# Computed minimum direct gaps of crystals of two elements

For 9 crystals of two elements, r2SCAN-L calculations in VASP yield the minimum direct gaps shown in the table. A prior HSE06+D3 relaxation fixes the structures used here. The formula alone sets the mean atomic mass, so this column is not a calculated result.

| crystal | structure | minimum direct gap (eV) | mean atomic mass (u) |
|---|---|---|---|
| CO2 | Pnma | 6.92 | 14.67 |
| CF4 | C2/c | 9.78 | 17.60 |
| HgO | C2/c | 1.47 | 108.29 |
| Te2C | P4_2/mnm | 1.82 | 89.07 |
| CS2 | Cmce | 3.38 | 25.38 |
| CO2 | Pbcn | 6.84 | 14.67 |
| AsCl3 | R-3 | 4.14 | 45.32 |
| HgO | Pnma | 1.76 | 108.29 |
| CS2 | P4_2/mnm | 3.21 | 25.38 |

At 9.78 eV, the minimum direct gap of CF4 is the largest in the set. HgO (C2/c) has the smallest, 1.47 eV. In general, where the minimum direct gap is larger, the mean atomic mass is lower. One exception is CF4 compared with CO2 (Pbcn). Its minimum direct gap is larger (9.78 eV against 6.84 eV), while its mean atomic mass is higher (17.60 u against 14.67 u). For the 6 crystals that contain carbon, the minimum direct gap averages 5.33 eV. The rest average 2.46 eV.